Maximum atomic spin moments of crystals that contain palladium

We calculated the maximum atomic spin moments of 8 crystals that contain palladium with PBEsol, using VASP. The results are shown in the table below. The mean atomic mass in the table comes from the formula of each crystal, not from the calculations.

| crystal | mean atomic mass (u) | max. spin moment of an atom (μB) |
|---|---|---|
| Fe2Pd (P-6m2) | 72.7 | 2.8 |
| FePdB2 (I-4m2) | 46.0 | 0.8 |
| Fe9NiPd2 (P4/mmm) | 64.5 | 2.8 |
| FeCoNiPd (Pm) | 70.0 | 2.7 |
| Ni3Pd2 (Immm) | 77.8 | 0.7 |
| Fe4Co3Pd (Im-3m) | 63.3 | 2.8 |
| Co5PdSi5Ge (Pmm2) | 51.2 | 0.5 |
| CoNiPd2Pt2 (P2_1/m) | 120.1 | 2.0 |

It is natural to ask whether the maximum atomic spin moment and the mean atomic mass are linked. For the crystals in this table, there is no clear sign that they are. The 5 crystals that contain iron have a mean maximum atomic spin moment of 2.4 μB, while the rest have a mean of 1.1 μB.